Calculated effective electron mass and lattice parameter a of crystals of space group R32

The effective electron mass and lattice parameter a of 7 crystals of space group R32 are given below. These values come from calculations with vdW-DF-cx in SIESTA.

| crystal | electron mass (mₑ) | a (Å) |
|---|---|---|
| AlInO3 | 0.244 | 5.252 |
| YAlO3 | 0.467 | 5.376 |
| YInO3 | 0.317 | 5.665 |
| LuYO3 | 0.435 | 5.717 |
| Sc2H3Br3 | 0.825 | 6.154 |
| LaYAl2S6 | 0.782 | 6.715 |
| LaYAl2Se6 | 0.734 | 7.105 |

There is a general trend between the effective electron mass and the lattice parameter a. It is not strict, but a larger effective electron mass mostly means a larger lattice parameter a. Sc2H3Br3 and LaYAl2Se6 run against this tendency. Although Sc2H3Br3 has the larger effective electron mass (0.825 mₑ, compared with 0.734 mₑ for LaYAl2Se6), its lattice parameter a of 6.154 Å is smaller than the 7.105 Å of LaYAl2Se6.